# Bulk modulus, formation energy and Poisson's ratio of crystals of space group P3m1

Each row is one of 7 crystals of space group P3m1. The columns give bulk modulus, formation energy and Poisson's ratio. Every value was calculated with r2SCAN, using GPAW.

```
crystal	bulk modulus (GPa)	formation energy (eV/atom)	Poisson's ratio
GeSn	52.92	0.093	0.26
AlGaInSb3	51.12	-0.239	0.26
GaInAs2	63.56	-0.387	0.27
AlInAsP	71.76	-0.499	0.28
ZnHgSe2	54.92	-0.530	0.34
ZnCdHgS3	63.50	-0.658	0.36
Zn2CdSe3	59.56	-0.793	0.33
```

A mean Poisson's ratio of 0.34 holds for the 3 crystals that contain zinc. The remaining ones average 0.27. The trend is negative. A higher formation energy usually comes with a lower Poisson's ratio. Compare ZnHgSe2 with Zn2CdSe3. The formation energy of ZnHgSe2 is higher, at −0.530 eV/atom against −0.793 eV/atom. The Poisson's ratio of ZnHgSe2 is higher, at 0.34 against 0.33. This breaks the trend.